Crystals that contain chlorine: Poisson's ratio, Young's modulus and maximum zone-centre phonon frequency without LO shift

Given below are Poisson's ratio, Young's modulus and maximum zone-centre phonon frequency without LO shift of 9 crystals that contain chlorine, as calculated with PET-OMat-S+D3(BJ) using UPET 0.3.1.

```
crystal           Poisson's ratio  Young's modulus (GPa)  max. phonon at Γ, no LO shift (cm⁻¹)
TaAlCl8 (P2)               0.2598                     10                                 554.0
HfTiCl8 (P2)               0.2833                     16                                 443.5
AlAgCl4 (C2/m)             0.3323                     21                                 403.4
ScAgCl4 (P2/m)             0.3196                     16                                 315.6
MgCdCl4 (P2/m)             0.2943                     26                                 300.4
Zn3CdCl8 (R-3m)            0.3018                     29                                 257.7
CdHgCl4 (C2/m)             0.3327                     21                                 220.2
Cd3Br4Cl2 (P-1)            0.2961                     23                                 203.3
Sr3AsCl3 (Pm-3m)           0.2352                     56                                 182.2
```

A higher Young's modulus mostly goes with a lower maximum zone-centre phonon frequency without LO shift here. The trend is not followed by MgCdCl4 and CdHgCl4. The Young's modulus of MgCdCl4 is higher (26 GPa, against 21 GPa for CdHgCl4), while the maximum zone-centre phonon frequency without LO shift of MgCdCl4, at 300.4 cm⁻¹, is higher than the 220.2 cm⁻¹ of CdHgCl4. One more exception concerns Zn3CdCl8 and Cd3Br4Cl2. The Young's modulus is higher for Zn3CdCl8 (29 GPa) than for Cd3Br4Cl2 (23 GPa), while the maximum zone-centre phonon frequency without LO shift of Zn3CdCl8 (257.7 cm⁻¹) is higher than that of Cd3Br4Cl2 (203.3 cm⁻¹). A mean maximum zone-centre phonon frequency without LO shift of 245.4 cm⁻¹ is found for the 4 crystals that contain cadmium, against 379.7 cm⁻¹ for the rest. Of all entries, TaAlCl8 has the highest maximum zone-centre phonon frequency without LO shift (554.0 cm⁻¹) and Sr3AsCl3 the lowest (182.2 cm⁻¹).